Calculations with r2SCAN, run in the unnamed code, supplied the density, formation energy and mean nearest-neighbour distance of the 13 crystals of two elements collected in the table below. The mean atomic mass listed in the table is not a result of the calculations. It follows directly from the chemical formula.

\begin{tabular}{lrrrrr}
\hline
crystal & structure & mean atomic mass (u) & density (g/cm³) & formation energy (eV/atom) & mean nearest-neighbour distance (Å) \\
\hline
PdPt3 & Cu3Au type & 172.91 & 18.9 & -0.031 & 2.78 \\
Pt3Ge & I4/mcm & 164.47 & 17.9 & -0.308 & 2.56 \\
TaAs & WC type & 127.94 & 12.2 & -0.639 & 2.62 \\
Ru9Mo & P-6m2 & 100.56 & 12.2 & 0.020 & 2.65 \\
CoGe & Pnma & 65.78 & 8.5 & -0.059 & 2.32 \\
NbN & rock salt & 53.46 & 8.3 & -1.107 & 2.21 \\
GeSn & I-4m2 & 95.67 & 6.9 & 0.275 & 2.85 \\
GaN & wurtzite & 41.87 & 6.1 & -0.654 & 1.95 \\
Ti2N & rutile & 36.58 & 5.0 & -1.469 & 2.07 \\
Al3Cu & C2/m & 36.12 & 4.1 & -0.047 & 2.66 \\
Al5Cu & I4/mcm & 33.08 & 3.4 & -0.020 & 2.57 \\
CaS2 & I4/mmm & 34.73 & 2.4 & -1.458 & 2.40 \\
CaMg2 & P6\_3/mmc & 29.56 & 1.7 & -0.125 & 3.25 \\
\hline
\end{tabular}

As a rule, crystals with a larger mean nearest-neighbour distance here also have a higher formation energy, though the pattern is not without exceptions. The comparison between CaMg2 and Ru9Mo breaks the pattern. The mean nearest-neighbour distance is 3.25 Å for CaMg2 and 2.65 Å for Ru9Mo, but the formation energy of CaMg2, -0.125 eV/atom, is lower than the 0.020 eV/atom found for Ru9Mo. Likewise, the mean nearest-neighbour distance of TaAs is larger than that of CoGe, 2.62 Å against 2.32 Å, and still its formation energy is lower, with -0.639 eV/atom for TaAs compared with -0.059 eV/atom for CoGe. Taken as a group, the 3 crystals that contain nitrogen reach an average formation energy of -1.077 eV/atom, whereas the rest average -0.239 eV/atom. The formation energy spans a range from -1.469 eV/atom for Ti2N up to 0.275 eV/atom for GeSn.